C-axis product of resistivity and mean free path, basal-plane Drude plasma energy and mean nearest-neighbour distance in crystals of space group P6/mmm

This table reports calculated c-axis product of resistivity and mean free path, basal-plane Drude plasma energy and mean nearest-neighbour distance for 13 crystals of space group P6/mmm. The calculations used PBEsol in VASP.

\begin{tabular}{lrrr}
\hline
crystal & c-axis product of resistivity and mean free path (×10⁻¹⁶ Ω m²) & basal-plane Drude plasma energy (eV) & mean nearest-neighbour distance (Å) \\
\hline
Ni3CuSn2 & 8.345 & 3.2 & 2.547 \\
VGa2 & 9.129 & 3.4 & 2.537 \\
Ni3AuSn2 & 9.365 & 3.6 & 2.582 \\
LaZn5 & 12.636 & 3.8 & 2.690 \\
CrAl2 & 15.402 & 3.9 & 2.497 \\
LaGa2 & 20.907 & 4.2 & 2.744 \\
Cu2Mo & 5.859 & 4.5 & 2.443 \\
Ni3Sn2Sb & 8.531 & 4.6 & 2.608 \\
YPt5 & 6.559 & 4.6 & 2.719 \\
ScBe5 & 11.463 & 5.0 & 2.252 \\
SrZn5 & 10.967 & 5.7 & 2.701 \\
NaCu2 & 20.498 & 7.1 & 2.550 \\
YSi2 & 11.044 & 7.4 & 2.584 \\
\hline
\end{tabular}

Among the entries, the largest mean nearest-neighbour distance belongs to LaGa2, at 2.744 Å, and the smallest to ScBe5, at 2.252 Å. In this set, basal-plane Drude plasma energy and mean nearest-neighbour distance do not appear to be related in any clear way.